Crystals of space group P-3m1 that contain sulfur: lattice parameter a and maximum atomic spin moment

The following table covers 9 crystals of space group P-3m1 that contain sulfur and gives their lattice parameter a and maximum atomic spin moment as calculated with PBE+D3(BJ) in the unnamed plane-wave code. The calculations do not produce the mean atomic mass. The formula determines it.

| crystal | a (Å) | max. spin moment of an atom (μB) | mean atomic mass (u) |
|---|---|---|---|
| VReS4 | 3.135 | 0.452 | 60.90 |
| VMoS4 | 3.144 | 0.625 | 45.86 |
| VWS4 | 3.147 | 0.627 | 60.50 |
| VSeS | 3.212 | 0.692 | 53.99 |
| V2Se3S | 3.251 | 0.764 | 61.81 |
| ZrVS4 | 3.448 | 1.008 | 45.07 |
| VSnS4 | 3.476 | 1.017 | 49.65 |
| ZrHf2VS8 | 3.536 | 1.069 | 62.97 |
| VSn2S6 | 3.550 | 1.082 | 53.41 |

Every crystal holds the same place in the order by lattice parameter a as in the order by maximum atomic spin moment. VSn2S6 has the largest maximum atomic spin moment in the table, at 1.082 μB, and VReS4 the smallest, at 0.452 μB.